Calculated values of effective electron mass and density across crystals of space group I-4m2 that contain nitrogen

Below we give the effective electron mass and density for 17 crystals of space group I-4m2 that contain nitrogen, as calculated with r2SCAN in VASP. The mean atomic mass column reflects the composition only and is not a result of the calculations.

| crystal | electron mass (mₑ) | density (g/cm³) | mean atomic mass (u) |
|---|---|---|---|
| CaMgHN | 0.45 | 2.47 | 19.85 |
| ZrBN2Cl | 1.29 | 3.99 | 33.10 |
| Sc3Ti2N3O4 | 0.82 | 4.10 | 28.05 |
| Al4GaAs3N2 | 0.21 | 4.16 | 43.04 |
| Sc3Si2N3O4 | 0.72 | 4.34 | 24.75 |
| Al2InN3 | 0.23 | 4.88 | 35.13 |
| Sc3Ga5N8 | 0.26 | 4.91 | 37.22 |
| Sc3Ge2N3O4 | 0.95 | 5.05 | 32.18 |
| AlGa2N3 | 0.23 | 5.20 | 34.74 |
| YAl2In2N5 | 0.20 | 5.32 | 44.25 |
| Al2In2BN5 | 0.22 | 5.37 | 36.44 |
| ScAl2InN4 | 0.53 | 5.44 | 33.72 |
| Ga3B2N5 | 0.34 | 5.55 | 30.08 |
| Y2ScInN4 | 0.35 | 6.08 | 49.20 |
| Ga4InN5 | 0.14 | 6.30 | 46.37 |
| Ga2InN3 | 0.11 | 6.44 | 49.38 |
| YAlIn2N4 | 0.12 | 6.80 | 50.19 |

The effective electron mass and the mean atomic mass run in opposite directions: where the effective electron mass is larger, the mean atomic mass is usually lower. The trend does not hold for ZrBN2Cl and CaMgHN. Although the effective electron mass of ZrBN2Cl is larger (1.29 mₑ against 0.45 mₑ), its mean atomic mass is higher (33.10 u against 19.85 u). ZrBN2Cl has the largest effective electron mass in the table (1.29 mₑ), and Ga2InN3 has the smallest effective electron mass (0.11 mₑ). We split the table into the 3 crystals that contain oxygen and the others. Their mean effective electron mass is 0.83 mₑ and 0.33 mₑ, respectively.

Such calculations cannot tell whether each crystal is accessible in practice. Some of the structures exist only on paper.